The following data cover 8 crystals of two elements. Their minimum direct gap and electronic permittivity were calculated with PBE+D3, using Quantum ESPRESSO 7.5. The geometries were taken from an earlier relaxation with PBEsol. The mean atomic mass is not a calculated result but follows from the formula.

| crystal | structure | minimum direct gap (eV) | electronic relative permittivity | mean atomic mass (u) |
|---|---|---|---|---|
| RbCl | rock salt | 5.06 | 2.356 | 60.46 |
| LuF3 | P-3m1 | 8.00 | 2.372 | 57.99 |
| Si3N4 | P6_3/m | 4.52 | 4.250 | 20.04 |
| BN | wurtzite | 8.36 | 4.545 | 12.41 |
| Si3N4 | Fd-3m | 3.44 | 5.244 | 20.04 |
| GaN | wurtzite | 1.96 | 5.762 | 41.87 |
| Mg3P2 | P-3m1 | 1.84 | 9.165 | 26.97 |
| BAs | wurtzite | 2.19 | 9.544 | 42.87 |

The values of electronic permittivity span the interval between RbCl, with 2.356, and BAs, with 9.544. Where the electronic permittivity is higher, the minimum direct gap is generally smaller. One departure from the tendency involves BN and RbCl. Although BN has the higher electronic permittivity of the two, at 4.545 against 2.356, its minimum direct gap of 8.36 eV is larger than the 5.06 eV of RbCl. The electronic permittivity of RbCl, 2.356, is close to that of LuF3, 2.372. Their minimum direct gaps, however, are 5.06 eV and 8.00 eV.